The following table gives the mean nearest-neighbour distance and density for 11 crystals of space group Cc. The values are results of PET-OMat-S calculations run in UPET. Mean atomic masses are also listed. They follow from the formula of each crystal rather than from the calculations.

<table>
<tr><th>crystal</th><th>mean atomic mass (u)</th><th>mean nearest-neighbour distance (Å)</th><th>density (g/cm³)</th></tr>
<tr><td>AlB2N3</td><td>15</td><td>1.5216</td><td>2.7</td></tr>
<tr><td>SiO2</td><td>20</td><td>1.6215</td><td>2.1</td></tr>
<tr><td>Li2CrO3</td><td>19</td><td>1.9496</td><td>3.7</td></tr>
<tr><td>AlIn2N3</td><td>50</td><td>1.9976</td><td>5.9</td></tr>
<tr><td>Na3BSe2S</td><td>39</td><td>2.3219</td><td>2.7</td></tr>
<tr><td>AgHgAsS3</td><td>80</td><td>2.3685</td><td>5.6</td></tr>
<tr><td>Al2GaP3</td><td>36</td><td>2.3832</td><td>2.9</td></tr>
<tr><td>Ga2InAsP2</td><td>65</td><td>2.4396</td><td>4.6</td></tr>
<tr><td>InCuTeS</td><td>85</td><td>2.4469</td><td>5.4</td></tr>
<tr><td>ZnCd2Se3</td><td>88</td><td>2.5550</td><td>5.3</td></tr>
<tr><td>Cu2GeTe3</td><td>97</td><td>2.5877</td><td>5.8</td></tr>
</table>

Ordering the crystals by mean atomic mass shows that the mean nearest-neighbour distance mostly follows. Those with a higher mean atomic mass usually have a larger mean nearest-neighbour distance. A counterexample is provided by AlIn2N3 and Al2GaP3. The former has the higher mean atomic mass, 50 u as opposed to 36 u, but the smaller mean nearest-neighbour distance, 1.9976 Å as opposed to 2.3832 Å. Of all crystals listed, Cu2GeTe3 shows the largest mean nearest-neighbour distance (2.5877 Å). At the other end of the range stands AlB2N3, with 1.5216 Å.